## Table of mean nearest-neighbour distance and surface energy for films that contain palladium

For 9 films that contain palladium, I calculated the mean nearest-neighbour distance and surface energy with PBE in VASP, and the results are in the table below.

| crystal | crystal structure | film | mean nearest-neighbour distance (Å) | surface energy (J/m²) |
|---|---|---|---|---|
| PdPtF8(100) | C2 | 6.7 Å | 1.9152 | 0.36 |
| Pd2SiGe(010) | Pmc2_1 | 12.6 Å | 2.4650 | 1.39 |
| PdSe2(010) | Pa-3 | 6.3 Å | 2.4899 | 0.18 |
| PdTeSe(010) | C2/m | 7.9 Å | 2.5379 | 0.61 |
| NiPdSi2(010) | P2_1/m | 5.1 Å | 2.2926 | 1.42 |
| PdTe(11-20) | NiAs type | 4.2 Å | 2.6509 | 0.40 |
| CoPdSeO(11-20) | R3m | 7.9 Å | 2.0290 | 0.39 |
| PdSb(10-10) | NiAs type | 7.2 Å | 2.7053 | 0.71 |
| PdSi(001) | P4/nmm | 20.1 Å | 2.4638 | 0.95 |

For these crystals, the mean nearest-neighbour distance does not follow the surface energy in any obvious way. Looking at mean nearest-neighbour distance, PdSb(10-10) comes out highest at 2.7053 Å and PdPtF8(100) lowest at 1.9152 Å.